Calculated formation energy, mean nearest-neighbour distance, Fermi velocity and density of states near the Fermi level are given here for 8 crystals of two elements. The method is revPBE, and the program is Quantum ESPRESSO 7.5.

| crystal | structure | formation energy (eV/atom) | mean nearest-neighbour distance (Å) | mean Fermi velocity (×10⁵ m/s) | DOS within 0.2 eV of the Fermi level (states/eV per atom) |
|---|---|---|---|---|---|
| NiSi2 | fluorite | -0.30 | 2.37 | 6.982 | 0.31 |
| CoSi | zinc blende | 0.41 | 2.21 | 5.498 | 0.53 |
| WMo2 | I4/mmm | -0.01 | 2.75 | 6.703 | 0.58 |
| AlMo | R-3m | -0.01 | 2.79 | 5.693 | 0.65 |
| NbAl | R-3m | -0.11 | 2.90 | 4.619 | 0.73 |
| FePd3 | Cu3Au type | -0.12 | 2.77 | 3.157 | 0.79 |
| FePt3 | Cu3Au type | -0.23 | 2.78 | 3.269 | 1.01 |
| TiRh | WC type | -0.46 | 2.66 | 2.460 | 1.43 |

The density of states near the Fermi level is highest for TiRh (1.43 states/eV per atom). It is lowest for NiSi2 (0.31 states/eV per atom). Crystals with a higher Fermi velocity mostly have a lower density of states near the Fermi level. The rule has exceptions. The tendency fails for WMo2 and CoSi. The Fermi velocity is 6.703 ×10⁵ m/s for WMo2 and 5.498 ×10⁵ m/s for CoSi. The density of states near the Fermi level is 0.58 states/eV per atom for WMo2 and 0.53 states/eV per atom for CoSi, so that of WMo2 is higher.